### Computed change in volume per atom and maximum atomic spin moment for a set of iron-doped crystals

This table contains 12 iron-doped crystals. Their change in volume per atom and maximum atomic spin moment were not taken from experiment but calculated with rev-vdW-DF2 in VASP.

| crystal | crystal structure | defect | change in volume (%) | max. spin moment of an atom (μB) |
|---|---|---|---|---|
| MgIn2Se4 | R-3m | Fe-doped, cell of 28 atoms | -0.93 | 3.3 |
| W4Te7Se | Pm | Fe-doped, cell of 24 atoms | -0.06 | 1.9 |
| HfSnS4 | P-3m1 | Fe-doped, cell of 24 atoms | -3.24 | 1.8 |
| Mo2Te3Se | P3m1 | Fe-doped, −2.25% biaxial strain in the (0001) plane, cell of 24 atoms | -0.18 | 1.8 |
| WSeS | P-6m2 | Fe-doped, cell of 24 atoms | -0.53 | 1.8 |
| PtSn2SeS5 | P3m1 | Fe-doped, cell of 36 atoms | -1.27 | 1.7 |
| HfVTe4 | P2/m | Fe-doped, cell of 24 atoms | -0.76 | 1.5 |
| W3MoSe8 | P-6m2 | Fe-doped, cell of 36 atoms | -0.51 | 1.4 |
| NbW2MoS8 | Pmm2 | Fe-doped, cell of 24 atoms | -1.15 | 1.4 |
| WMoTeSe3 | P3m1 | Fe-doped, cell of 36 atoms | -0.37 | 1.3 |
| IrTe6I3 | R-3c | Fe-doped, cell of 40 atoms | -0.43 | 1.2 |
| VMoS4 | P-6m2 | Fe-doped, cell of 24 atoms | -1.36 | 0.0 |

Within this set of crystals, the maximum atomic spin moment cannot be inferred from the change in volume per atom, since no clear connection between the two is present. When the table is divided into the 5 crystals that contain sulfur and the rest, mean values of the change in volume per atom of -1.51 % and -0.46 % are found. The change in volume per atom ranges from -3.24 % for Fe-doped HfSnS4 to -0.06 % for Fe-doped W4Te7Se.